Elastic constant C33, shear modulus, maximum zone-centre phonon frequency without LO shift and longitudinal speed of sound of crystals that contain ruthenium

We calculate the elastic constant C33, shear modulus, maximum zone-centre phonon frequency without LO shift and longitudinal speed of sound of 11 crystals that contain ruthenium with MACE-MPA-0, using MACE, and collect the results below.

```
crystal    structure  C33 (GPa)  shear modulus (GPa)  max. phonon at Γ, no LO shift (cm⁻¹)  longitudinal speed of sound (km/s)
NiRh2Ru         P3m1        405                  120                                   251                                6.07
CoRu2W        P4/mmm        399                  153                                   193                                6.14
CoNiRu          P3m1        395                  124                                   240                                6.30
CoNiRu2         P3m1        389                  124                                   253                                6.12
Co2NiRu        P-6m2        371                  109                                   235                                6.07
TiAl2Ru3       P-3m1        358                  117                                   314                                6.72
NiRu          P4/mmm        333                  112                                   169                                6.15
Ba2HfRuO6     P4/mmm        277                   82                                   645                                6.01
NaRu2BiO6     P4/mmm        260                   45                                   714                                5.59
ScRu2BiO6         R3        194                   37                                   495                                5.45
Al6Cu2Ru      I4/mmm        143                   40                                   314                                5.88
```

Crystals with a higher elastic constant C33 mostly have a higher shear modulus as well. The trend fails for NiRh2Ru against CoNiRu: NiRh2Ru leads in elastic constant C33 (405 GPa against 395 GPa), but its shear modulus is lower (120 GPa against 124 GPa). Averaged over the 3 crystals that contain oxygen, the shear modulus is 55 GPa. The other crystals average 112 GPa. CoRu2W tops the table in shear modulus with 153 GPa. ScRu2BiO6 sits at the bottom with 37 GPa.